The table lists the calculated distance to the site's neighbours, substitution energy and change in volume per atom of 8 point defects in crystals that contain tin, obtained at the MACE-MPA-0 level with MACE.

```
crystal    crystal structure                      defect  mean distance to neighbours (Å)  substitution energy (eV)  change in volume (%)
Si3SnO8                 Immm  Bi-doped, cell of 48 atoms                            2.093                     3.747                  1.61
Si2SnC3                   Cm  Ga-doped, cell of 24 atoms                            2.070                     0.939                  1.15
NbSnS2              P6_3/mmc  Se-doped, cell of 32 atoms                            2.598                     0.469                  1.01
Si3Ge3Sn2                 Cm  Bi-doped, cell of 32 atoms                            2.730                     0.569                  0.46
Si3Ge2Sn                P3m1  In-doped, cell of 24 atoms                            2.593                     0.343                  0.14
Au4SnBi                   R3  Pb-doped, cell of 24 atoms                            3.391                     0.005                 -0.10
CuAg11Sn4               Fmm2  As-doped, cell of 32 atoms                            2.972                     0.349                 -0.79
Si3Sn                    R3m   B-doped, cell of 28 atoms                            2.176                     1.072                 -3.42
```

- Crystals with a higher substitution energy mostly had a smaller distance to the site's neighbours.
- Not every pair followed this tendency. Bi-doped Si3Ge3Sn2 had the higher substitution energy (0.569 eV against 0.343 eV for In-doped Si3Ge2Sn), yet its distance to the site's neighbours was larger: 2.730 Å against 2.593 Å.
- At one end of the range was Bi-doped Si3SnO8, with a substitution energy of 3.747 eV. At the other was Pb-doped Au4SnBi, with 0.005 eV.
- Averaged over the 5 crystals that contain silicon, the substitution energy came to 1.334 eV. For the others it was 0.274 eV.

Here the defects were neutral. Atoms added or removed were exchanged with the pure elements, and the energies reflect that.